## Calculated Young's modulus, longitudinal speed of sound and maximum zone-centre phonon frequency without LO shift for crystals of space group C222

Using VASP with PBE, Young's modulus, longitudinal speed of sound and maximum zone-centre phonon frequency without LO shift were calculated for 6 crystals of space group C222. The table gives the results.

| crystal | Young's modulus (GPa) | longitudinal speed of sound (km/s) | max. phonon at Γ, no LO shift (cm⁻¹) |
|---|---|---|---|
| In6AsP5 | 77.19 | 4.55 | 314.3 |
| ZrHf3O8 | 129.72 | 5.77 | 783.3 |
| ZrHfGe2O8 | 153.06 | 6.44 | 814.2 |
| ZrTa2Si6 | 313.55 | 6.75 | 392.0 |
| Ta2NbSi6 | 336.91 | 6.88 | 397.0 |
| TiTa2Si6 | 325.06 | 6.94 | 405.6 |

At 336.91 GPa, the Young's modulus of Ta2NbSi6 is the highest in the set, while In6AsP5 sits at the bottom with 77.19 GPa. In general, Young's modulus and longitudinal speed of sound go up together here, with a few departures.

Not every pair fits. Ta2NbSi6 has 336.91 GPa for the Young's modulus and TiTa2Si6 has 325.06 GPa, but the longitudinal speed of sound of Ta2NbSi6 (6.88 km/s) is lower than that of TiTa2Si6 (6.94 km/s). Splitting the table, the 3 crystals that contain tantalum give a mean Young's modulus of 325.17 GPa, and the remaining ones 119.99 GPa.